The lattice parameter a and effective hole mass of crystals of space group Pc

We look at 6 crystals of space group Pc in this table. The columns hold the lattice parameter a and effective hole mass. Every value was calculated with CP2K using LDA.

```json
[
  {"crystal": "Al4As3P", "a (Å)": 6.8329, "hole mass (mₑ)": 0.263},
  {"crystal": "Ga4As3P", "a (Å)": 6.8151, "hole mass (mₑ)": 0.103},
  {"crystal": "Zn2SiGeAs4", "a (Å)": 6.4467, "hole mass (mₑ)": 0.137},
  {"crystal": "Zn2SiGeP4", "a (Å)": 6.1822, "hole mass (mₑ)": 0.301},
  {"crystal": "AlIn3N4", "a (Å)": 5.5252, "hole mass (mₑ)": 0.292},
  {"crystal": "Mg2SiGeN4", "a (Å)": 5.0556, "hole mass (mₑ)": 1.422}
]
```

In this set, Al4As3P has the largest lattice parameter a: 6.8329 Å. Mg2SiGeN4 lies at the other end, with 5.0556 Å. Now compare lattice parameter a and effective hole mass. Crystals with a larger lattice parameter a mostly have a smaller effective hole mass. This is a tendency, not a strict rule. The trend does not hold for every pair. Compare Al4As3P with Ga4As3P. The lattice parameter a of Al4As3P is 6.8329 Å, that of Ga4As3P is 6.8151 Å. But the effective hole mass of Al4As3P is larger, at 0.263 mₑ against 0.103 mₑ. Compare two groups. Group one: the 3 crystals that contain arsenic, with a mean lattice parameter a of 6.6982 Å. Group two: the rest, with 5.5877 Å.